**Films that contain sulfur: mean nearest-neighbour distance and surface energy**

This covers 16 films that contain sulfur. For each one the table gives mean nearest-neighbour distance and surface energy, calculated with PET-OMAD-S in UPET.

```
crystal            crystal structure    film  mean nearest-neighbour distance (Å)  surface energy (J/m²)
Pb2SeS(11-20)                   R-3m   6.4 Å                                 2.82                  0.632
KLuS2(11-20)                    R-3m   6.0 Å                                 2.71                  0.736
NaBiS2(11-20)                   R-3m  16.3 Å                                 2.69                  0.505
CdS(11-20)                 NiAs type   7.6 Å                                 2.60                  0.313
KAgSb2S4(100)                     C2  17.1 Å                                 2.52                  0.065
Mg2SeS(100)                     Pmmn   7.5 Å                                 2.48                  0.818
MgHg2SeS2(11-20)                P3m1   6.3 Å                                 2.47                  0.344
Mg3Se2S(11-20)                  P3m1   8.3 Å                                 2.45                  0.501
ReTeS(001)                     F-43m  10.2 Å                                 2.45                  0.553
ZnCd2Hg2S5(010)                   Cm   4.1 Å                                 2.37                  0.284
Zn3Se2S(11-20)                  P3m1   8.0 Å                                 2.33                  0.403
ZnS(10-10)                    P6_3mc  16.7 Å                                 2.27                  0.611
AlGa2InS6(010)                    Cm   7.4 Å                                 2.26                  0.515
Be3HgSe2S2(11-20)                R3m   7.3 Å                                 2.16                  0.239
Zr2SN2(11-20)               P6_3/mmc   3.6 Å                                 2.12                  1.465
Al2CS(11-20)                    R-3m   8.0 Å                                 2.11                  1.781
```

Sorting by surface energy doesn't put the mean nearest-neighbour distances in any clear order. I split the table. The 3 crystals that contain mercury average 0.289 J/m² in surface energy. The remaining ones average 0.684 J/m².